Crystals of three elements and their density and volume per atom

For 10 crystals of three elements, the density and volume per atom were calculated with PBE. The calculations were run in GPAW 26.7.0, and the results are collected in the table below. Unlike the other columns, the mean atomic mass comes from the formula alone.

| crystal | mean atomic mass (u) | density (g/cm³) | volume per atom (Å³) |
|---|---|---|---|
| TaSi5C6 (P31m) | 32.79 | 4.88 | 11.15 |
| Al2RhRu (Pm) | 64.49 | 7.90 | 13.56 |
| Ru4Ge3C (R3) | 79.27 | 9.47 | 13.90 |
| CuAgSn2 (P-6m2) | 102.21 | 7.88 | 21.54 |
| Cd2SeS (R-3m) | 83.96 | 6.32 | 22.05 |
| AgAuPb2 (Heusler) | 179.81 | 12.22 | 24.43 |
| GaHgSe2 (I-42m) | 107.06 | 6.90 | 25.78 |
| Ga3SbAs2 (Imm2) | 80.13 | 5.14 | 25.89 |
| Cd2HgSe3 (P3m1) | 110.39 | 6.11 | 29.99 |
| Hg2TeS (P-4m2) | 140.21 | 7.34 | 31.74 |

The table shows a tendency for the mean atomic mass to grow as the volume per atom grows. The tendency does not hold for Ga3SbAs2 and CuAgSn2: Ga3SbAs2 has the larger volume per atom, 25.89 Å³ against 21.54 Å³, but a lower mean atomic mass, 80.13 u against 102.21 u. The volume per atom ranges from 11.15 Å³ for TaSi5C6 to 31.74 Å³ for Hg2TeS.